Each row of the table is one of 12 crystals of four elements. The columns give Poisson's ratio, mean nearest-neighbour distance, Young's modulus and bulk modulus, calculated with PET-OMat-S and the program UPET 0.3.1.

```
crystal	Poisson's ratio	mean nearest-neighbour distance (Å)	Young's modulus (GPa)	bulk modulus (GPa)
TiTaSi3Ge (C222)	0.21	2.58	263	154
ZrWSi2Ge2 (C2)	0.22	2.62	252	148
Hf2TiNbO8 (Pmmm)	0.31	2.04	240	212
Ti3Co3Si2Ge (P-6)	0.28	2.43	228	173
MnFeNi5Pd (Pmm2)	0.28	2.51	220	165
Fe2Ni2PdPt3 (Pmm2)	0.25	2.63	207	140
ZnNiSi2O6 (C2/c)	0.24	1.71	139	91
Fe3NiSb7As (Pm)	0.27	2.52	124	88
LaTiSO2 (P4/mmm)	0.35	2.25	123	135
Ta2NbVSe8 (P-1)	0.16	2.55	112	55
Zn2CdHgS4 (P1)	0.32	2.41	63	59
ZnCdHgTe3 (Cc)	0.31	2.75	41	36
```

The highest bulk modulus in the table belongs to Hf2TiNbO8, at 212 GPa. The lowest belongs to ZnCdHgTe3, at 36 GPa. There is a general trend between the Young's modulus and the bulk modulus. It is not strict, but a higher Young's modulus mostly means a higher bulk modulus. An exception to the trend: TiTaSi3Ge has a higher Young's modulus than Hf2TiNbO8 (263 GPa against 240 GPa), but a lower bulk modulus (154 GPa against 212 GPa). Likewise, ZrWSi2Ge2 does not follow the tendency when set beside Ti3Co3Si2Ge. Its Young's modulus of 252 GPa is higher than the 228 GPa of Ti3Co3Si2Ge. Its bulk modulus of 148 GPa is nevertheless lower than the 173 GPa of Ti3Co3Si2Ge. The mean bulk modulus depends on the group. It is 62 GPa for the 3 crystals that contain zinc. It is 141 GPa for those that do not.